Band gaps of crystals of space group Imm2 that contain phosphorus

What follows is a table of band gaps for 6 crystals of space group Imm2 that contain phosphorus, computed with WC in GPAW. The crystal structures had been relaxed with PBE before these calculations. The column for mean atomic mass doesn't depend on the calculations at all, only on the formula.

| crystal | band gap (eV) | mean atomic mass (u) |
|---|---|---|
| Al2InAs2P | 1.02 | 58.27 |
| Al3AsP2 | 1.37 | 36.30 |
| Ga3In2P5 | 0.81 | 59.37 |
| Ga4InP5 | 1.12 | 54.86 |
| Ga5Bi3P2 | 0.00 | 103.75 |
| AlGa2P2N | 0.34 | 40.40 |

Of all entries, Al3AsP2 shows the largest band gap, 1.37 eV, and Ga5Bi3P2 the smallest, 0.00 eV. Mostly, the crystals with a larger band gap show a lower mean atomic mass. Against the tendency, Al2InAs2P and AlGa2P2N stand the other way round in mean atomic mass: Al2InAs2P has the larger band gap (1.02 eV vs. 0.34 eV), but a mean atomic mass of 58.27 u, which is higher than 40.40 u.